### Calculated density, mean nearest-neighbour distance and lattice parameter c for crystals of the CdI2 type

For 8 crystals of the CdI2 type we calculated the density, mean nearest-neighbour distance and lattice parameter c with CHGNet 0.3.0+D3(BJ) in the chgnet package, and the table collects the results. Unlike the other columns, the mean atomic mass is fixed by the formula alone.

| crystal | density (g/cm³) | mean atomic mass (u) | mean nearest-neighbour distance (Å) | c (Å) |
|---|---|---|---|---|
| MgCl2 | 2.367 | 32 | 2.50 | 5.7864 |
| BeCl2 | 2.558 | 27 | 2.26 | 5.5200 |
| ZrS2 | 3.778 | 52 | 2.57 | 5.9883 |
| SnO2 | 6.136 | 50 | 2.11 | 4.5570 |
| HfS2 | 6.147 | 81 | 2.53 | 5.8708 |
| SnSe2 | 6.230 | 92 | 2.73 | 5.8043 |
| HfSe2 | 7.798 | 112 | 2.66 | 6.0936 |
| PtS2 | 8.299 | 86 | 2.39 | 4.6571 |

- The mean nearest-neighbour distance is largest for SnSe2 (2.73 Å) and smallest for SnO2 (2.11 Å).
- In general, a larger mean nearest-neighbour distance comes with a larger lattice parameter c in this table, with some exceptions.
- One pair that breaks the pattern is SnSe2 and ZrS2. The mean nearest-neighbour distance of SnSe2 is 2.73 Å and that of ZrS2 is 2.57 Å, yet the lattice parameter c of SnSe2, 5.8043 Å, is smaller than the 5.9883 Å of ZrS2.